# Defect formation energy and gap between filled and empty levels across point defects in crystals that contain germanium

Let me start with what is in the table: 9 point defects in crystals that contain germanium and their defect formation energy and gap between filled and empty levels, each value from a VASP 6.6.1 calculation with PBE.

```
crystal    crystal structure                                            defect  defect formation energy (eV)  gap between filled and empty levels (eV)
Mg2SiGeN4                 Pc         N vacancy (site 3 of 4), cell of 31 atoms                         3.979                                     0.310
Si2GeSn                P-4m2               Si-on-Ge antisite, cell of 32 atoms                         0.025                                     0.091
Si3Ge5                    Cm      Ge vacancy (site 10 of 10), cell of 31 atoms                         2.215                                     0.000
Si6GeSn                P-42m                      Ge vacancy, cell of 31 atoms                         2.606                                     0.000
Si11Ge                  P3m1       Si vacancy (site 9 of 11), cell of 35 atoms                         3.516                                     0.000
Si4GeC3                I-42m  Ge-on-C antisite (site 2 of 2), cell of 32 atoms                         2.360                                     0.000
Si2Ge                     Cm        Ge vacancy (site 1 of 4), cell of 35 atoms                         3.081                                     0.000
SiGe7                   P3m1        Ge vacancy (site 4 of 7), cell of 31 atoms                         2.216                                     0.000
Ge                  P4_32_12        Ge vacancy (site 2 of 2), cell of 23 atoms                         1.755                                     0.000
```

Here the gap between filled and empty levels doesn't say much about the defect formation energy, and the two don't line up in any clear way. Of all the crystals here, the N vacancy in Mg2SiGeN4 gives the highest defect formation energy, 3.979 eV, and the Si-on-Ge antisite in Si2GeSn the lowest defect formation energy, 0.025 eV. Every defect is neutral. Its energy is for atoms exchanged with the pure elements.